The table below lists the band gap and volume per atom of 9 crystals that contain indium, all calculated with r2SCAN in VASP.

```
crystal      structure  band gap (eV)  volume per atom (Å³)
Sc2InN3         I4/mmm            0.9                11.901
In4NiCu7         P-3m1            0.0                14.591
InAu9Sn2            P2            0.0                18.898
GaIn              Cmmm            0.0                22.208
Al2GaInSe6       P-3m1            0.0                24.234
In2SbAs         P4/mmm            0.0                25.741
In3Sn            Fm-3m            0.0                26.935
Al2In3Sb4As       Imm2            0.6                31.355
GaInTe3       P6_3/mmc            0.0                32.235
```

Of all the crystals in the table, GaInTe3 shows the largest volume per atom (32.235 Å³) and Sc2InN3 the smallest (11.901 Å³). The values give no clear sign that the volume per atom depends on the band gap here.